Here we look at 9 crystals of four elements. For each one the table gives effective hole mass and band gap, calculated with revPBE using GPAW. These results rest on structures relaxed with PBEsol, which is another method than the one used here.

| crystal | hole mass (mₑ) | band gap (eV) |
|---|---|---|
| B4SbAs2P (P-42m) | 0.245 | 0.9 |
| Mg2Cd4Te5Se (Pmm2) | 0.271 | 1.3 |
| NaHfCu3Se4 (P-43m) | 0.702 | 1.4 |
| HfTlCu3Se4 (P-43m) | 0.765 | 1.7 |
| GePbSeS (Pmc2_1) | 0.802 | 0.8 |
| BaSrTi2O6 (P4mm) | 1.198 | 1.9 |
| HfSi4GeN8 (Pm) | 1.289 | 2.9 |
| TiGeN2O (Cc) | 2.017 | 2.7 |
| Hf2TiSiO8 (I-4m2) | 3.830 | 3.7 |

For most crystals here, the band gap and the effective hole mass change in the same direction. A larger band gap usually comes with a larger effective hole mass. Mg2Cd4Te5Se and GePbSeS go against this tendency. Mg2Cd4Te5Se has the larger band gap of the two (1.3 eV and 0.8 eV), but its effective hole mass of 0.271 mₑ is smaller than that of GePbSeS, which is 0.802 mₑ. Averaged over the 3 crystals that contain oxygen, the effective hole mass is 2.348 mₑ. Averaged over all other crystals, it is 0.679 mₑ. Of all the crystals here, Hf2TiSiO8 has the largest effective hole mass, with 3.830 mₑ. The smallest effective hole mass is found for B4SbAs2P, with 0.245 mₑ.